### Results for crystals that contain arsenic: minimum direct gaps

The following 16 crystals that contain arsenic are shown with minimum direct gaps. The calculations used PBEsol and were run in SIESTA 5.4.2. The geometries come from an earlier relaxation with PBE. Unlike the other values, the mean atomic mass follows directly from the formula.

| crystal | structure | minimum direct gap (eV) | mean atomic mass (u) |
|---|---|---|---|
| ZnSnAsP | I2_12_12_1 | 0.20 | 72 |
| GaAs | zinc blende | 0.20 | 72 |
| Al2Ga3SbAs4 | Imm2 | 0.40 | 68 |
| Ga3AlAs4 | Amm2 | 0.43 | 67 |
| AlGa5As3P3 | Pm | 1.03 | 58 |
| Al6GaSbAs6 | R3m | 0.16 | 57 |
| Na5Sr2As3 | I4/mmm | 0.38 | 51 |
| Al5SbAs3P | Imm2 | 1.06 | 51 |
| NaMnAs | P4/nmm | 0.61 | 51 |
| Ta2NbAsO10 | Amm2 | 2.97 | 49 |
| Na4Zn4AsP3 | P-43m | 0.28 | 43 |
| Al3Ga2AsP4 | R3m | 1.50 | 42 |
| Li4Zn4AsP3 | P-43m | 1.05 | 38 |
| Al3AsP2 | P3m1 | 1.75 | 36 |
| Al3AsP2 | Pmm2 | 1.33 | 36 |
| AlAsO4 | P3_121 | 3.58 | 28 |

Where the mean atomic mass is higher, the minimum direct gap is mostly smaller. An exception is AlGa5As3P3. It has a higher mean atomic mass than Na4Zn4AsP3 (58 u and 43 u), yet a larger minimum direct gap (1.03 eV and 0.28 eV).